## Crystals that contain magnesium: band gaps

This table holds the band gaps of 10 crystals that contain magnesium. The numbers come from r2SCAN0 calculations run in VASP 6.6.1. The structures used here come from an earlier relaxation with LDA, which is another method. The mean atomic mass is not a calculated result. It follows from the formula.

| crystal | structure | mean atomic mass (u) | band gap (eV) |
|---|---|---|---|
| Mg2Sc2AlGaO8 | Pm | 26 | 6.791 |
| MgScGaO4 | R3m | 29 | 6.287 |
| MgCdSe2 | R3m | 74 | 3.449 |
| MgZnSe2 | R3m | 62 | 3.967 |
| MgHgSe2 | R3m | 96 | 2.092 |
| Mg2ZrGeO6 | R3 | 31 | 7.199 |
| MgPbSe2 | R3m | 97 | 2.464 |
| Mg2TiGeO6 | R3 | 27 | 6.277 |
| Mg2HfGeO6 | R3 | 40 | 7.274 |
| Mg2GeSnO6 | R3 | 34 | 6.411 |

Compare the mean atomic mass and band gap columns. Mostly, where the mean atomic mass is higher, the band gap is smaller. Take Mg2HfGeO6 and Mg2TiGeO6. The mean atomic mass of Mg2HfGeO6 is higher (40 u vs. 27 u), but its band gap is larger (7.274 eV vs. 6.277 eV). This goes against the trend. MgHgSe2 has the smallest band gap of all entries. Mg2HfGeO6 has the largest band gap.